**Overview of the volume per atom and maximum zone-centre phonon frequency without LO shift of crystals that contain caesium**

The following table contains calculated volume per atom and maximum zone-centre phonon frequency without LO shift for 13 crystals that contain caesium. The calculations were done with PBE in VASP 6.6.1.

| crystal | volume per atom (Å³) | max. phonon at Γ, no LO shift (cm⁻¹) |
|---|---|---|
| CsBr (rock salt) | 50.5 | 64 |
| Cs2IBr (P4/mmm) | 46.6 | 73 |
| Cs2CuAsI6 (Fm-3m) | 39.1 | 126 |
| Cs2RbYCl6 (Fm-3m) | 38.6 | 273 |
| CsRbSnBr6 (F-43m) | 38.3 | 198 |
| CsNaS (P4/nmm) | 31.1 | 206 |
| Cs3NaH4 (Pmmm) | 28.7 | 765 |
| CsLiS (P6_3/mmc) | 28.3 | 321 |
| CsO (Immm) | 27.6 | 789 |
| Cs4SnO4 (C2/c) | 27.5 | 585 |
| CsTi2P2 (I4/mmm) | 26.8 | 380 |
| CsKF2 (P4/mmm) | 24.9 | 192 |
| CsNaTa2O6 (P4/mmm) | 13.4 | 813 |

The volume per atom and the maximum zone-centre phonon frequency without LO shift mostly move in opposite directions in this table: a larger volume per atom usually goes with a lower maximum zone-centre phonon frequency without LO shift. The tendency does not hold for Cs3NaH4 and CsKF2. The volume per atom of Cs3NaH4 is larger (28.7 Å³, against 24.9 Å³ for CsKF2). Its maximum zone-centre phonon frequency without LO shift is higher (765 cm⁻¹, against 192 cm⁻¹). In this set, the volume per atom is largest for CsBr and smallest for CsNaTa2O6. Volumes obtained with PBE are usually slightly larger than measured ones, so the densities here are likely slightly too low.